Calculations with r2SCAN in the unnamed plane-wave code provide the Fermi velocity, elastic constant C12 and Drude plasma energy of the 7 crystals of space group P3m1 compiled below.

| crystal | mean Fermi velocity (×10⁵ m/s) | C12 (GPa) | Drude plasma energy (eV) |
|---|---|---|---|
| TiWC | 2.333 | 173.7 | 1.561 |
| TiMoGe | 2.825 | 127.5 | 3.208 |
| HfWN | 6.471 | 120.6 | 5.143 |
| CuPtIrRu | 4.244 | 178.8 | 6.322 |
| Al2CuRh | 5.916 | 95.0 | 6.427 |
| Al2CuAg | 8.719 | 86.4 | 6.704 |
| AlCuAg2 | 9.042 | 96.3 | 7.141 |

The elastic constant C12 ranges from 86.4 GPa for Al2CuAg to 178.8 GPa for CuPtIrRu. For the majority of entries, a higher elastic constant C12 is accompanied by a lower Fermi velocity. HfWN and Al2CuRh depart from this tendency. HfWN has the higher elastic constant C12 (120.6 GPa against 95.0 GPa), yet its Fermi velocity (6.471 ×10⁵ m/s) is higher than that of Al2CuRh (5.916 ×10⁵ m/s).